### Calculated elastic constant C33, effective electron mass and elastic constant C11 for crystals of four elements

What follows is a table of elastic constant C33, effective electron mass and elastic constant C11 for 9 crystals of four elements, computed with PBEsol in the unnamed plane-wave code. I should add that the mean atomic mass was not calculated in the runs. You get it from the formula alone.

```
crystal,C33 (GPa),electron mass (mₑ),mean atomic mass (u),C11 (GPa)
Zn2CdHgS4 (R3m),123.5,0.1,72,99
ZnCu2GeS4 (I-42m),115.6,0.1,49,115
KNaAl2Te4 (I422),69.9,0.3,78,33
Sr2MnPbO6 (P-3m1),211.9,0.5,53,112
Ti2Pt2SiGe (R3m),294.1,0.5,98,279
K3NaSe2O8 (P-3m1),70.0,0.6,30,56
Mg3ZnC4N8 (R-3m),387.9,0.6,19,148
SrMnSeO6 (P312),142.1,0.8,35,252
Y2ScAlO6 (R3),202.7,2.0,35,308
```

Mg3ZnC4N8 has the highest elastic constant C33 in the table, at 387.9 GPa. The lowest elastic constant C33 belongs to KNaAl2Te4, at 69.9 GPa. The elastic constant C33 and the elastic constant C11 mostly move together in this table, with a higher elastic constant C33 usually meaning a higher elastic constant C11. Compare Mg3ZnC4N8 with Y2ScAlO6: the elastic constant C33 is 387.9 GPa for Mg3ZnC4N8 and 202.7 GPa for Y2ScAlO6, so Mg3ZnC4N8 has the higher elastic constant C33. Even so, its elastic constant C11 of 148 GPa is lower than the 308 GPa of Y2ScAlO6. A further case is Sr2MnPbO6 compared with SrMnSeO6. Its elastic constant C33 is higher, 211.9 GPa rather than 142.1 GPa, while its elastic constant C11 is lower, 112 GPa rather than 252 GPa.